The table lists the density of states near the Fermi level and mean nearest-neighbour distance of 11 films with (111) faces, calculated with PBE in VASP.

| crystal | crystal structure | film | DOS within 0.2 eV of the Fermi level (states/eV per atom) | mean nearest-neighbour distance (Å) |
|---|---|---|---|---|
| Ni3Ag2(111) | – | 10 Å, Ag at the surface | 1.20 | 2.4782 |
| CoSi2(111) | fluorite | 9.3 Å | 0.67 | 2.3075 |
| Ir2Ru3(111) | – | 11 Å, Ir at the surface | 1.15 | 2.6645 |
| LiZn(111) | – | 11 Å, Li at the surface | 0.37 | 2.6166 |
| W(111) | bcc | 14.6 Å | 0.44 | 2.6351 |
| TaNi2Cu3(111) | – | 13 Å, Ta at the surface | 0.87 | 2.3761 |
| Pd(111) | fcc | 11.4 Å | 2.32 | 2.7816 |
| GaNi3(111) | Cu3Au type | 6.2 Å | 1.08 | 2.4900 |
| Co3Ag(111) | Cu3Au type | 4.3 Å | 0.90 | 2.4150 |
| Ir(111) | fcc | 6.7 Å | 1.35 | 2.6880 |
| Sn(111) | fcc | 5.6 Å | 0.41 | 3.2413 |

A comparison of the mean nearest-neighbour distance with the density of states near the Fermi level revealed no systematic connection for these crystals. The mean nearest-neighbour distance was largest for Sn(111) (3.2413 Å) and smallest for CoSi2(111) (2.3075 Å).